VASP calculations with r2SCAN give the band gap on the k-point mesh and maximum atomic spin moment listed here for 10 crystals that contain lithium. Before these calculations, each structure was relaxed with PBE+U. Gaps under 0.1 eV are given as zero. The mean atomic mass is not a calculated result. It follows from the formula.

| crystal | gap on the k-point mesh (eV) | max. spin moment of an atom (μB) | mean atomic mass (u) |
|---|---|---|---|
| Li4TiNi3O8 (C2/m) | 0.00 | 1.25 | 24 |
| Li4Ni3BiO8 (R-3m) | 0.00 | 1.46 | 34 |
| Li2Ni2SbO6 (C222_1) | 0.63 | 1.62 | 32 |
| Na3Li5CrO6 (P6_3cm) | 1.89 | 1.86 | 17 |
| Li2V3HgO8 (P-1) | 0.31 | 1.87 | 35 |
| Rb2LiV3F12 (R-3m) | 0.62 | 1.87 | 31 |
| LiCrF4 (C2/c) | 2.98 | 2.88 | 22 |
| Li2Mn3SbO8 (P31c) | 0.83 | 3.76 | 31 |
| Li3Mn3O4F4 (C2/m) | 0.88 | 3.83 | 23 |
| Rb2Li3FeO4 (Ibam) | 1.94 | 3.90 | 31 |

Crystals with a larger maximum atomic spin moment mostly have a larger band gap on the k-point mesh as well. Compare Li2V3HgO8 and Li2Ni2SbO6: the maximum atomic spin moment is larger for Li2V3HgO8 (1.87 μB, against 1.62 μB), but the band gap on the k-point mesh is smaller (0.31 eV, against 0.63 eV).